### Results for point defects in crystals that contain oxygen: maximum shift of a host atom, maximum atomic spin moment and outward shift of the neighbours

The table lists the maximum shift of a host atom, maximum atomic spin moment and outward shift of the neighbours of 15 point defects in crystals that contain oxygen, as calculated with PBE in the unnamed code.

| crystal | crystal structure | defect | max. shift of a host atom (Å) | max. spin moment of an atom (μB) | mean outward shift of neighbours (Å) |
|---|---|---|---|---|---|
| Mg2TiO4 | spinel | Mg-on-Ti antisite, cell of 28 atoms | 0.1 | 0.354 | 0.15 |
| LaCuO2 | R-3m | Cu vacancy, −1.5% biaxial strain in the (0001) plane, cell of 27 atoms | 0.2 | 0.097 | 0.17 |
| Na2LiRh3O6 | C2/m | Rh-on-Na antisite, cell of 36 atoms | 0.2 | 1.254 | -0.03 |
| Mg2ZnCdO4 | Cm | Zn vacancy (site 1 of 2), cell of 31 atoms | 0.2 | 0.294 | 0.13 |
| SrCeO3 | P3m1 | Sr vacancy, cell of 44 atoms | 0.3 | 0.425 | 0.13 |
| HfZnFe2O6 | R3 | Zn vacancy, cell of 39 atoms | 0.3 | 3.534 | 0.13 |
| AlFe2BiO6 | R3 | Bi vacancy, cell of 39 atoms | 0.3 | 3.492 | 0.02 |
| CuAsH2O4 | Pna2_1 | H vacancy (site 1 of 2), cell of 31 atoms | 0.4 | 0.257 | 0.32 |
| La4Ti3O12 | R-3 | Ti-on-La antisite (9-fold site), cell of 38 atoms | 0.4 | 0.352 | -0.12 |
| Ga3InO6 | R3 | Ga vacancy (site 1 of 3), cell of 39 atoms | 0.4 | 0.436 | 0.23 |
| V3Al3C4O4 | Pm | C vacancy (site 2 of 4), cell of 27 atoms | 0.4 | 1.125 | 0.09 |
| La2AlFeO6 | R-3 | Fe-on-La antisite, cell of 40 atoms | 0.4 | 3.804 | -0.40 |
| Na6CuAuO4 | Cmmm | Na vacancy (site 2 of 4), cell of 47 atoms | 0.5 | 0.135 | 0.14 |
| Ba2NbFeO6 | Amm2 | Ba vacancy, cell of 29 atoms | 0.5 | 3.476 | 0.03 |
| ScInO3 | P6_3/mmc | In vacancy, cell of 29 atoms | 1.2 | 0.264 | 1.20 |

The maximum atomic spin moment is largest for the Fe-on-La antisite in La2AlFeO6, at 3.804 μB, and smallest for the Cu vacancy in LaCuO2, at 0.097 μB. The table shows a tendency for the outward shift of the neighbours to be smaller in crystals whose maximum atomic spin moment is larger.

An exception is found in the Zn vacancy in HfZnFe2O6 and the Ti-on-La antisite in La4Ti3O12: although the maximum atomic spin moment of the Zn vacancy in HfZnFe2O6 is larger (3.534 μB against 0.352 μB), its outward shift of the neighbours is larger than that of the Ti-on-La antisite in La4Ti3O12 (0.13 Å against -0.12 Å). Similarly, the Ga vacancy in Ga3InO6 and the Zn vacancy in Mg2ZnCdO4 do not conform. The maximum atomic spin moment of the Ga vacancy in Ga3InO6, 0.436 μB, is larger than the 0.294 μB of the Zn vacancy in Mg2ZnCdO4. Even so, the outward shift of the neighbours of the Ga vacancy in Ga3InO6 (0.23 Å) is larger than that of the Zn vacancy in Mg2ZnCdO4 (0.13 Å).